# Ionisation energy and electron affinity across sheets that contain sulfur

We report ionisation energy and electron affinity of 9 sheets that contain sulfur, all computed with PBEsol using CP2K 2026.2. The calculations use structures previously relaxed with PBE+D3(BJ).

```
crystal,form,ionisation energy (eV),electron affinity (eV)
MoS2,4 layers,5.3,4.410
HfSeS,4 layers,5.9,5.279
HfSnS4,2 layers,6.6,6.433
PtS2,2 layers,5.4,4.576
WSeS,2 layers,4.4,3.379
PtSnS4,2 layers,6.2,5.148
HfS2,5 layers,6.4,5.395
Hf2TiS6,single layer,6.3,5.746
ZrHfS4,2 layers,6.6,5.611
```

The electron affinity is largest for HfSnS4, at 6.433 eV, and smallest for WSeS, at 3.379 eV. Where the electron affinity is larger, the ionisation energy is usually higher too. One departure: HfSeS exceeds PtSnS4 in electron affinity (5.279 eV against 5.148 eV), while its ionisation energy of 5.9 eV is lower than the 6.2 eV of PtSnS4. Crystals that contain hafnium (5 in total) average 5.693 eV in electron affinity, the others 4.378 eV.